The table lists the shear modulus and longitudinal speed of sound of 15 crystals of space group R-3m, calculated with PET-OMat-S in UPET 0.3.1.

```
crystal     shear modulus (GPa)  longitudinal speed of sound (km/s)
Sc5Ga2N7                    126                                8.55
Zr2Nb2CrC5                  164                                8.17
AlCuO2                       74                                7.29
Hf3Si3N8                    134                                7.20
Zr2BC                        98                                7.12
Na2MgMn3O8                   48                                6.79
Ta5W2C7                     168                                6.12
Nb2Cr3Mo                     52                                5.86
CoNi2Cu                      82                                5.66
Co3Cu                        81                                5.62
FePtSi4                      46                                5.55
Cr7W6                        71                                5.01
Al8Ge5B                      15                                4.89
CaPd4O8                      34                                4.88
Hf2Ni3S2                     51                                4.61
```

Shear modulus and longitudinal speed of sound tend to rise together in this table. Compare Ta5W2C7 with AlCuO2: shear modulus 168 GPa against 74 GPa, longitudinal speed of sound 6.12 km/s against 7.29 km/s. The shear modulus of Ta5W2C7 is higher, yet its longitudinal speed of sound is lower. One more exception: for Co3Cu the shear modulus is higher than for Na2MgMn3O8, 81 GPa compared with 48 GPa, but the longitudinal speed of sound is lower, 5.62 km/s compared with 6.79 km/s. Of all entries, Sc5Ga2N7 has the highest longitudinal speed of sound, at 8.55 km/s, and Hf2Ni3S2 the lowest, at 4.61 km/s.